# Gap between filled and empty levels and maximum atomic spin moment of point defects in crystals that contain hafnium

The gap between filled and empty levels and maximum atomic spin moment given here for 7 point defects in crystals that contain hafnium are results of PBE calculations carried out with VASP.

| crystal | crystal structure | defect | gap between filled and empty levels (eV) | max. spin moment of an atom (μB) |
|---|---|---|---|---|
| ZrHfGe2O8 | I-4 | Ga-doped, cell of 24 atoms | 0.000 | 0.097 |
| Zr2HfTiO8 | Pm | Bi-doped, cell of 48 atoms | 0.000 | 0.149 |
| HfSi2SnO8 | I-4m2 | 12.5% B | 0.274 | 0.183 |
| ZrHfO4 | I4_1/a | Hf vacancy, cell of 23 atoms | 0.000 | 0.515 |
| HfO2 | P2_1/c | Hf vacancy, cell of 23 atoms | 0.000 | 0.687 |
| HfSnS4 | I-4 | Mo-doped, cell of 30 atoms | 0.075 | 1.344 |
| HfVO4 | Pmn2_1 | V-on-Hf antisite, cell of 24 atoms | 0.000 | 1.374 |

A maximum atomic spin moment of 1.374 μB is calculated for the V-on-Hf antisite in HfVO4, the largest value in the table. The smallest, 0.097 μB, belongs to Ga-doped ZrHfGe2O8. Sorting by the maximum atomic spin moment does not bring the gap between filled and empty levels into any recognisable order.